Data brief on crystals of space group Pmmn: density and volume per atom

This brief covers 8 crystals of space group Pmmn. The density and volume per atom in the table come from my PBEsol calculations in VASP. The mean atomic mass needs no calculation. It is fixed by the formula.

```
crystal  density (g/cm³)  volume per atom (Å³)  mean atomic mass (u)
RuB2                 7.7                  8.85                  40.9
CuTe                 7.2                 22.17                  95.6
NiSi                 6.4                 11.30                  43.4
TiIN                 5.0                 20.69                  62.9
TiClO                3.4                 16.37                  33.1
TiNCl                3.1                 17.25                  32.4
TiNF                 2.9                 15.40                  27.0
HF                   2.0                  8.17                  10.0
```

Where the density is higher, the mean atomic mass is usually higher too. Compare RuB2 with TiIN: RuB2 has the higher density (7.7 g/cm³ versus 5.0 g/cm³), but a mean atomic mass (40.9 u) that is lower than that of TiIN (62.9 u).

The volume per atom explains the result. For TiIN it is 20.69 Å³, for RuB2 8.85 Å³, and this larger volume outweighs the heavier atoms of TiIN, making TiIN the less dense of the two. Mean density: 3.6 g/cm³ for the 4 crystals that contain titanium, 5.8 g/cm³ for all others.